For 11 crystals that contain oxygen, the density, band gap and mean nearest-neighbour distance given below were calculated with TPSS, using VASP 6.6.1.

```
crystal             density (g/cm³)  band gap (eV)  mean nearest-neighbour distance (Å)
ZrO (P-62m)                    6.91          0.000                                2.191
In6WO12 (R-3)                  7.36          2.042                                2.043
La2O3 (P-3m1)                  6.60          3.972                                2.440
SnSiO4 (P-42_1m)               5.83          2.063                                1.839
SrCaO2 (P4/mmm)                4.20          3.430                                2.507
BaCaZrTiO6 (F-43m)             5.13          2.490                                2.162
TiSO5 (Pnma)                   2.70          2.168                                1.570
RuWMoO9 (P4mm)                 5.26          0.000                                1.895
HfO2 (fluorite)               10.80          3.882                                2.191
Sr3GaO (Pm-3m)                 4.25          0.000                                2.785
Al4CO4 (Cmc2_1)                2.70          4.001                                1.810
```

No clear relation between the band gap and the density is apparent in the table. La2O3 and Al4CO4 have nearly the same band gap (3.972 eV and 4.001 eV) but clearly different values of density (6.60 g/cm³ and 2.70 g/cm³).